# Crystals with the zinc-blende structure that contain oxygen, volumes per atom

Calculated volumes per atom for 6 crystals with the zinc-blende structure that contain oxygen (PET-OMAD-S, UPET). Mean atomic masses were taken from the formulae and are not outputs of the runs.

```
crystal	mean atomic mass (u)	volume per atom (Å³)
BeO	12.51	6.87
CuO	39.77	11.01
ZnO	40.69	11.79
MgO	20.15	12.01
CdO	64.20	16.19
BaO	76.66	25.69
```

There is a general tendency here for a larger volume per atom to go with a higher mean atomic mass. The trend fails for MgO and CuO. Although the volume per atom of MgO is larger (12.01 Å³, against 11.01 Å³), its mean atomic mass is lower, at 20.15 u against 39.77 u. BaO has the largest volume per atom, at 25.69 Å³. BeO has the smallest, at 6.87 Å³.